### Calculated maximum gap near the Fermi level and maximum atomic spin moment of point defects in crystals that contain potassium

The table lists the maximum gap near the Fermi level and maximum atomic spin moment of 14 point defects in crystals that contain potassium, all calculated with r2SCAN in VASP 6.6.1. Relaxation of the crystal structures had been done beforehand with PBE.

| crystal | crystal structure | defect | max. gap near the Fermi level (eV) | max. spin moment of an atom (μB) |
|---|---|---|---|---|
| K2PtBr4 | P4/mmm | Pt-on-Br antisite, +2.4% biaxial strain in the (001) plane, cell of 28 atoms | 0.7 | 0.660 |
| K2S | antifluorite | As-doped, cell of 24 atoms | 1.6 | 0.349 |
| K2NiF4 | I4/mmm | Cr-doped, cell of 28 atoms | 1.7 | 3.237 |
| KAgGeF6 | F-43m | Sb-doped, cell of 36 atoms | 1.7 | 0.257 |
| KAlMo2O8 | P-3m1 | Mo interstitial, cell of 37 atoms | 1.8 | 2.083 |
| K2TaNbO6 | P4/mmm | K vacancy, cell of 29 atoms | 2.1 | 0.074 |
| KNa2AuO2 | Pnnm | K vacancy, cell of 23 atoms | 2.3 | 0.134 |
| KInS2 | R-3m | F interstitial, cell of 29 atoms | 2.4 | 0.070 |
| KTaO3 | P4/mmm | Ta vacancy, −1% biaxial strain in the (001) plane, cell of 29 atoms | 2.5 | 0.696 |
| KNbO3 | R3m | Ti-doped, cell of 35 atoms | 2.6 | 0.091 |
| CsK3Br4 | Im-3m | 25% Se | 2.7 | 0.509 |
| KLi2AgF4 | I-4 | Hg-doped, cell of 32 atoms | 2.7 | 0.314 |
| CsK3Cl4 | Pm-3m | Cl vacancy (next to 6 K), cell of 31 atoms | 4.0 | 0.009 |
| KMgF3 | cubic perovskite | Cu-doped, cell of 35 atoms | 4.9 | 0.792 |

In this table, the maximum atomic spin moment and the maximum gap near the Fermi level show no clear relation. Among these crystals, Cr-doped K2NiF4 has the largest maximum atomic spin moment, at 3.237 μB, while the Cl vacancy in CsK3Cl4 has the smallest, at 0.009 μB.